## On the maximum gap near the Fermi level and distance to the site's neighbours of aluminium-doped crystals that contain selenium

The following table gathers calculated maximum gap near the Fermi level and distance to the site's neighbours for 8 aluminium-doped crystals that contain selenium. The calculations were performed in the unnamed code at the HSE06 level.

```json
[
  {"crystal": "InCuSiSe4", "crystal structure": "I-4", "defect": "Al-doped, cell of 35 atoms", "max. gap near the Fermi level (eV)": 2.153, "mean distance to neighbours (Å)": 2.389},
  {"crystal": "Zn4BeTe2Se3", "crystal structure": "Imm2", "defect": "Al-doped, cell of 30 atoms", "max. gap near the Fermi level (eV)": 1.908, "mean distance to neighbours (Å)": 2.562},
  {"crystal": "Bi2SeO2", "crystal structure": "I4/mmm", "defect": "Al-doped, cell of 25 atoms", "max. gap near the Fermi level (eV)": 1.514, "mean distance to neighbours (Å)": 1.832},
  {"crystal": "In5AgSe4S4", "crystal structure": "P-42m", "defect": "Al-doped, cell of 28 atoms", "max. gap near the Fermi level (eV)": 1.225, "mean distance to neighbours (Å)": 2.357},
  {"crystal": "Pb7Se2S5", "crystal structure": "P-1", "defect": "Al-doped, cell of 28 atoms", "max. gap near the Fermi level (eV)": 1.081, "mean distance to neighbours (Å)": 2.762},
  {"crystal": "ScZrAgSe4", "crystal structure": "Imma", "defect": "Al-doped, cell of 28 atoms", "max. gap near the Fermi level (eV)": 1.016, "mean distance to neighbours (Å)": 2.583},
  {"crystal": "Ag2HgSiTe2Se2", "crystal structure": "C2", "defect": "Al-doped, cell of 32 atoms", "max. gap near the Fermi level (eV)": 0.476, "mean distance to neighbours (Å)": 2.599},
  {"crystal": "InAgSe2", "crystal structure": "R-3m", "defect": "Al-doped, cell of 28 atoms", "max. gap near the Fermi level (eV)": 0.361, "mean distance to neighbours (Å)": 2.599}
]
```

There is a general tendency for the maximum gap near the Fermi level to be smaller in those crystals whose distance to the site's neighbours is larger. The tendency does not hold for Al-doped InCuSiSe4 and Al-doped Bi2SeO2. Although the distance to the site's neighbours of Al-doped InCuSiSe4 is larger (2.389 Å as against 1.832 Å), its maximum gap near the Fermi level of 2.153 eV is larger than the 1.514 eV of Al-doped Bi2SeO2. Averaged over the 4 crystals that contain silver, the maximum gap near the Fermi level is 0.770 eV, compared with 1.664 eV for the others. Although the distance to the site's neighbours of Al-doped InCuSiSe4, 2.389 Å, is close to that of Al-doped In5AgSe4S4, 2.357 Å, their maximum gaps near the Fermi level differ markedly, at 2.153 eV and 1.225 eV.